**Results for crystals of three elements: minimum direct gaps**

The following table gives 11 crystals of three elements together with their minimum direct gaps, as obtained from HSE06 calculations run in the unnamed plane-wave code. The structures themselves come from an earlier relaxation with PBE+D3(BJ), not from the method used for the properties. Do not mistake the mean atomic mass for a computed property, because it comes straight from the formula of each crystal.

| crystal | structure | mean atomic mass (u) | minimum direct gap (eV) |
|---|---|---|---|
| Bi2Te2Se | R-3m | 150 | 0.41 |
| Zn3Pb5O8 | P4mm | 85 | 1.75 |
| MoTeSe | R3m | 101 | 1.80 |
| Al2TeSe | R3m | 65 | 2.06 |
| MoSeS | P-3m1 | 69 | 2.09 |
| MoSeS | P6_3mc | 69 | 2.10 |
| B4PN3 | Pmm2 | 15 | 2.21 |
| Au2SO4 | Fddd | 70 | 2.56 |
| ZnSnO2 | P4mm | 54 | 2.61 |
| PbGeO3 | Cmcm | 66 | 2.98 |
| Sc2Br3Cl3 | R3 | 54 | 4.64 |

The minimum direct gap runs against the mean atomic mass here. In most pairs of crystals, the one with the higher mean atomic mass has the smaller minimum direct gap. One exception is worth pointing out: Au2SO4 has a higher mean atomic mass than Al2TeSe (70 u against 65 u), but its minimum direct gap is larger, 2.56 eV compared with 2.06 eV.